# Table of electron affinity and band gap for films that contain aluminium

For each of 11 films that contain aluminium, the table gives electron affinity and band gap. Values are results of PBEsol calculations carried out with the unnamed code.

| crystal | crystal structure | film | electron affinity (eV) | band gap (eV) |
|---|---|---|---|---|
| AlGaIn3P5(010) | Cm | 4.0 Å | 3.7 | 1.846 |
| GaAlN2(100) | P-4m2 | 7.9 Å | 3.8 | 1.813 |
| AlP(10-10) | wurtzite | 6.7 Å | 4.0 | 1.744 |
| AlGa4N5(10-10) | – | 14 Å, Al at the surface | 3.8 | 1.741 |
| AlIn4As2P3(11-20) | R3m | 4.2 Å | 3.7 | 1.732 |
| Al4PN3(11-20) | P3m1 | 4.9 Å | 3.7 | 1.390 |
| GaAlAs2(11-20) | P3m1 | 16.0 Å | 4.1 | 1.057 |
| Al2In2P3N(11-20) | P3m1 | 9.6 Å | 4.5 | 0.844 |
| AlGaInP3(110) | C222_1 | 10.6 Å | 4.4 | 0.715 |
| AlGaPN(11-20) | R3m | 6.9 Å | 4.2 | 0.631 |
| AlGaAsN(11-20) | P3m1 | 10.6 Å | 4.2 | 0.298 |

There is a tendency for the band gap to be smaller in crystals whose electron affinity is larger, with some exceptions. A counterexample is AlP(10-10) against Al4PN3(11-20): its electron affinity is larger (4.0 eV against 3.7 eV), but its band gap of 1.744 eV is larger than the 1.390 eV of Al4PN3(11-20).